**A table of maximum gap near the Fermi level and defect formation energy for hydrogen interstitials**

The table lists the calculated maximum gap near the Fermi level and defect formation energy of 19 hydrogen interstitials, obtained at the LDA level with Quantum ESPRESSO 7.5.

```
crystal,crystal structure,defect,max. gap near the Fermi level (eV),defect formation energy (eV)
SiGe4,C2/m,"H interstitial, cell of 31 atoms",0.2,1.1
MgZn2CdO4,P3m1,"H interstitial, cell of 33 atoms",0.5,-0.1
MgZnCd4Se6,Pm,"H interstitial, cell of 25 atoms",0.7,1.7
GaP,R-3m,"H interstitial, cell of 29 atoms",0.8,1.1
BaTe,rock salt,"H interstitial, cell of 33 atoms",0.8,1.3
ZnS,zinc blende,"H interstitial, cell of 33 atoms",1.7,2.3
PbTiO3,P4mm,"H interstitial, cell of 31 atoms",1.9,0.9
TiO2,P4_2/mnm,"H interstitial, cell of 25 atoms",2.2,0.0
SiGe5N8,I-4,"H interstitial, cell of 29 atoms",2.4,1.7
GaAlN2,P3m1,"H interstitial, cell of 37 atoms",2.4,3.1
Si2GeN4,P2_1/m,"H interstitial, cell of 29 atoms",2.5,2.6
Sr2CaF6,P-3m1,"H interstitial, cell of 37 atoms",3.1,2.3
GaAl3N4,P-43m,"H interstitial, cell of 33 atoms",3.1,2.9
MgO,P4_2/mnm,"H interstitial, cell of 33 atoms",3.3,2.1
MgGa2O4,spinel,"H interstitial, cell of 29 atoms",3.3,2.7
Si2CO6,C2,"H interstitial, cell of 37 atoms",3.4,2.1
HfO2,P4_2/mnm,"H interstitial, cell of 25 atoms",4.1,2.0
LiGaO2,R-3m,"H interstitial, cell of 29 atoms",4.1,3.0
Al2O3,R-3,"H interstitial, cell of 41 atoms",5.9,4.2
```

Broadly, the crystals with the larger maximum gaps near the Fermi level were also those with the higher defect formation energies. One exception was the H interstitial in HfO2 compared with the H interstitial in GaAlN2. Its maximum gap near the Fermi level was larger, at 4.1 eV versus 2.4 eV, but its defect formation energy, at 2.0 eV, was lower than the 3.1 eV of the H interstitial in GaAlN2. The maximum gap near the Fermi level ranged from 0.2 eV for the H interstitial in SiGe4 to 5.9 eV for the H interstitial in Al2O3. The mean maximum gap near the Fermi level was 1.0 eV for the 3 crystals that contain zinc and 2.7 eV for the remainder. Here the defects were neutral. Atoms added or removed were exchanged with the pure elements, and the energies reflect that.